Crystals of three elements: net spin moment per atom and Fermi velocity

The numbers below are calculated, not measured: net spin moment per atom and Fermi velocity for 9 crystals of three elements, obtained with PW91 in FLEUR MaX-R8.1. Before these calculations, the structures had been relaxed with a different method, PBE. The mean atomic mass column needs no calculation at all, since the formula fixes it.

```
crystal                mean atomic mass (u)  net moment per atom (μB)  mean Fermi velocity (×10⁵ m/s)
TiFeSb (half-Heusler)                    75                       0.3                           2.023
TiFeP (half-Heusler)                     45                       0.1                           1.872
HfVN2 (P-3m1)                            64                       0.3                           3.213
Fe2PdPt (I4/mmm)                        103                       1.7                           4.209
FeCoPt2 (Cmmm)                          126                       1.4                           3.280
MnAl2Ag (P4/mmm)                         54                       0.5                           4.311
AlFeCo2 (Heusler)                        50                       1.2                           6.462
Al2CoCu (P4/mmm)                         44                       0.1                           5.472
FeCo2Si (Heusler)                        50                       1.3                           2.711
```

On the whole, mean atomic mass and net spin moment per atom rise together here. Where the mean atomic mass is higher, the net spin moment per atom is usually larger as well. Compare TiFeSb with FeCo2Si. Although TiFeSb has the higher mean atomic mass, 75 u against 50 u, its net spin moment per atom of 0.3 μB is smaller than that of FeCo2Si, 1.3 μB. If you take the 6 entries that contain iron, their net spin moment per atom averages 1.0 μB. For the others the average is 0.3 μB.